The 19 crystals that contain silver in this table are compared by band gap on the k-point mesh, maximum atomic spin moment and volume per atom. The calculations used PBE+U and were run in VASP. Gaps under 0.1 eV are given as zero.

| crystal | gap on the k-point mesh (eV) | max. spin moment of an atom (μB) | volume per atom (Å³) |
|---|---|---|---|
| Eu2CuAg11 (Pmc2_1) | 0.0 | 6.7 | 20.9 |
| MnFeAg2F7 (Imma) | 1.1 | 4.6 | 14.7 |
| MnAg2SiO4 (Pmn2_1) | 0.4 | 4.6 | 14.0 |
| MnAg2OF4 (Cmcm) | 0.0 | 4.5 | 16.3 |
| Cr3FeAg4O8 (R-3m) | 0.7 | 4.2 | 11.8 |
| MnAgGe2O6 (P2) | 0.3 | 4.0 | 16.2 |
| NaFe4Ag3F12 (Pm) | 1.5 | 3.8 | 13.4 |
| CsFe2Ag2F7 (I4/mmm) | 1.6 | 3.8 | 15.7 |
| TiCoAgO4 (Pnma) | 0.7 | 3.1 | 12.2 |
| CrAgSnO4 (Imma) | 0.5 | 3.0 | 13.2 |
| Co2Ag2O3 (P2_1/c) | 0.0 | 2.6 | 13.5 |
| TaCrAgO5 (C2/c) | 0.9 | 2.0 | 14.2 |
| BaVAgF6 (P-31c) | 2.5 | 1.9 | 18.0 |
| VCdAg2F7 (Imma) | 1.3 | 1.9 | 15.6 |
| V3ZnAg4O8 (C2/m) | 1.0 | 1.9 | 12.9 |
| Ni2AgBiO4 (C2/m) | 1.6 | 1.8 | 15.4 |
| NiAgSnO4 (Imma) | 0.0 | 1.7 | 12.9 |
| Na3NiAgO3 (Cc) | 1.6 | 1.6 | 15.4 |
| KVAgO3 (Cmcm) | 1.6 | 1.1 | 15.8 |

The volume per atom ranges from 11.8 Å³ for Cr3FeAg4O8 to 20.9 Å³ for Eu2CuAg11. Knowing the volume per atom of a crystal in this table does not allow a useful estimate of its band gap on the k-point mesh. The 13 crystals that contain oxygen have a mean volume per atom of 14.1 Å³. For the others the mean is 16.4 Å³.